Calculated elastic constant C33 and bulk modulus across crystals of four elements

Here we compare 14 crystals of four elements by their elastic constant C33 and bulk modulus. Every value comes from a SevenNet-l3i5 calculation in SevenNet.

| crystal | structure | C33 (GPa) | bulk modulus (GPa) |
|---|---|---|---|
| TiNbAl2Ru4 | R-3m | 305 | 203 |
| Al2CdGeO6 | R3 | 313 | 188 |
| NaTi2BiO6 | P4/mmm | 308 | 181 |
| TaAg2SbO6 | R-3 | 255 | 178 |
| Y3Al4GaO12 | R3 | 216 | 161 |
| HfTiNiSi2 | I-4m2 | 246 | 138 |
| CoCuSi2As2 | R3m | 146 | 133 |
| Zn4SiGeO8 | I-4 | 165 | 125 |
| Cd4SiGeO8 | P3m1 | 215 | 94 |
| MgInHC | P4/mmm | 211 | 70 |
| BeCd2Se2S | I-4m2 | 86 | 55 |
| Li2ZnCdF6 | R3 | 75 | 53 |
| MgCd2Hg3S6 | P3m1 | 77 | 50 |
| BaCd2BiSb | P3m1 | 41 | 28 |

No crystal here has an elastic constant C33 above that of Al2CdGeO6, 313 GPa, and none falls below that of BaCd2BiSb, 41 GPa. Crystals with a higher bulk modulus mostly have a higher elastic constant C33 as well. The trend does not hold for CoCuSi2As2 and Cd4SiGeO8. The bulk modulus of CoCuSi2As2 (133 GPa) exceeds that of Cd4SiGeO8 (94 GPa), while the elastic constant C33 of CoCuSi2As2 (146 GPa) is lower than the 215 GPa of Cd4SiGeO8. Among the crystals, 3 contain titanium. Their mean elastic constant C33 is 286 GPa, against 164 GPa for all the others.